**Computed band gap and formation energy across crystals of space group P-1 that contain selenium**

The table below lists band gap and formation energy for 9 crystals of space group P-1 that contain selenium. All values were calculated with PBE+D3(BJ) in GPAW.

```
crystal        band gap (eV)  formation energy (eV/atom)
In2SeS                 0.713                     −0.5487
Pt2Se3S                0.000                     −0.3874
Re3Te2Se2Br            0.613                     −0.3057
Sn3Se2S4               0.872                     −0.4930
Re3Se4Cl               0.965                     −0.4609
PtSeS                  0.000                     −0.4098
NbSeSBr2               1.225                     −0.9652
Sb4Te3Se3              0.000                     −0.1767
Sb2As2Te3SeS2          0.222                     −0.1317
```

Crystals with a larger band gap tend to have a lower formation energy. The trend does not hold for Re3Te2Se2Br and PtSeS. Although Re3Te2Se2Br has the larger band gap (0.613 eV versus 0.000 eV), its formation energy of −0.3057 eV/atom is higher than the −0.4098 eV/atom of PtSeS.